# Calculated band gap, lattice parameter b, lattice parameter c and mean nearest-neighbour distance of crystals of space group Cm

Calculated values of band gap, lattice parameter b, lattice parameter c and mean nearest-neighbour distance are given below for 10 crystals of space group Cm. All were obtained with r2SCAN+D3(BJ) using GPAW.

```
crystal     band gap (eV)  b (Å)   c (Å)  mean nearest-neighbour distance (Å)
Hf2TeSeS2           0.000   3.73  6.4595                               2.6148
HfWSe4              0.000   3.44  6.0571                               2.5709
TaMoSe4             0.000   3.39  5.8746                               2.5483
ReMoSe4             0.000   3.26  5.7451                               2.4996
MoSnS4              0.000   3.37  6.1823                               2.4452
Al4SbAs2P           1.205   4.05  7.0149                               2.4320
Ga4As3P             1.238   3.95  6.8351                               2.4073
AlGa3As2P2          1.639   3.93  6.8022                               2.3834
AlGa3P4             1.908   3.86  6.6823                               2.3606
AlB3P4              0.692   3.34  5.9038                               2.0079
```

The band gap is mostly smaller where the mean nearest-neighbour distance is larger. Against this trend, the band gap of Ga4As3P (1.238 eV) is larger than that of AlB3P4 (0.692 eV), even though the mean nearest-neighbour distance of Ga4As3P (2.4073 Å) is larger than that of AlB3P4 (2.0079 Å). The 5 crystals that contain phosphorus have a mean band gap of 1.336 eV, the others one of 0.000 eV. The mean nearest-neighbour distance of MoSnS4 (2.4452 Å) is nearly the same as that of Al4SbAs2P (2.4320 Å), but the band gap differs clearly: 0.000 eV against 1.205 eV.

Some of these crystals exist only on paper, and calculations of this kind do not show whether all of them can be made.